For 11 crystals of three elements, the Young's modulus, Debye temperature and maximum zone-centre phonon frequency without LO shift listed here were calculated with rigid-ion Morse, using LAMMPS.

```
crystal,structure,Young's modulus (GPa),elastic Debye temperature (K),"max. phonon at Γ, no LO shift (cm⁻¹)"
BaCa3O4,C2/m,127.6,451.97,526.6
Ca4ZnO5,I4/m,176.5,593.70,563.4
Mg4ZnO5,Immm,257.8,768.62,676.5
CaZn3O4,C2/m,171.7,508.73,686.7
MgNi2O3,P-3m1,276.6,695.74,713.6
CaZrO3,R-3,159.9,522.55,760.2
MgGeO3,Pnma,317.0,777.35,914.2
MgSiO3,R3c,243.6,801.37,950.1
TiSiO4,Pmmm,331.4,878.12,970.5
Si3GeO8,Cmmm,383.7,925.18,1022.1
TiSiO4,P2,49.5,399.46,1027.6
```

With 383.7 GPa, Si3GeO8 has the highest Young's modulus in the table, and TiSiO4 (P2) has the lowest, at 49.5 GPa. A higher Debye temperature is, for the most part, accompanied by a higher Young's modulus. One exception is MgSiO3: its Debye temperature is higher than that of MgNi2O3 (801.37 K against 695.74 K), yet its Young's modulus, 243.6 GPa, is lower than that of MgNi2O3, 276.6 GPa. Averaged over the 4 crystals that contain calcium, the Young's modulus comes to 158.9 GPa, while the others average 265.7 GPa.